Here we look at 13 point defects in crystals that contain oxygen. The table shows their distance to the site's neighbours and change in volume per atom. We calculated these values with SevenNet-l3i5+D3(BJ), using SevenNet.

| crystal | crystal structure | defect | mean distance to neighbours (Å) | change in volume (%) |
|---|---|---|---|---|
| CaAl2O4 | P2_1/m | Bi-doped, cell of 28 atoms | 2.62 | 3.2 |
| MgZnCdO3 | Cm | 25% La | 2.28 | 4.9 |
| Mg2TiSiO6 | R3 | Bi-doped, cell of 40 atoms | 2.22 | 5.9 |
| ZrGe3O8 | Immm | Bi-doped, cell of 24 atoms | 2.17 | 6.4 |
| LuScSi2O7 | C2 | P-doped, cell of 33 atoms | 2.14 | 2.5 |
| TiSnO4 | Cmmm | Zr-doped, cell of 24 atoms | 2.10 | 3.0 |
| K2TaNbO6 | P4/mmm | Mo-doped, cell of 40 atoms | 2.01 | -0.1 |
| Ti2SiGeO8 | Immm | Nb-doped, cell of 36 atoms | 2.00 | 1.6 |
| SrTiO3 | cubic perovskite | C-doped, cell of 40 atoms | 1.95 | 0.6 |
| Zr3HfO8 | Pmm2 | Nb-doped, cell of 24 atoms | 1.95 | 0.2 |
| GeO2 | Pbcn | Al-doped, cell of 24 atoms | 1.91 | -0.2 |
| ScAlCu2O4 | P-3m1 | F-doped, cell of 32 atoms | 1.91 | 0.1 |
| AlBiO3 | R3c | Ge-doped, cell of 40 atoms | 1.90 | 0.1 |

Which crystal has the largest distance to the site's neighbours? The answer is Bi-doped CaAl2O4, with 2.62 Å. The smallest distance to the site's neighbours is found for Ge-doped AlBiO3, with 1.90 Å. A pattern appears when we sort by change in volume per atom. As the change in volume per atom becomes larger, the distance to the site's neighbours mostly becomes larger. Some crystals may break the pattern. Be careful with this trend. For Bi-doped ZrGe3O8, the change in volume per atom is 6.4 % and the distance to the site's neighbours is 2.17 Å. For Bi-doped CaAl2O4, the change in volume per atom is 3.2 % and the distance to the site's neighbours is 2.62 Å. Here the larger change in volume per atom comes with a distance to the site's neighbours that is smaller. The same kind of exception appears with C-doped SrTiO3 and Mo-doped K2TaNbO6. With 0.6 %, C-doped SrTiO3 has the larger change in volume per atom of the two, since Mo-doped K2TaNbO6 has -0.1 %. Its distance to the site's neighbours, however, is smaller. It is 1.95 Å for C-doped SrTiO3 and 2.01 Å for Mo-doped K2TaNbO6.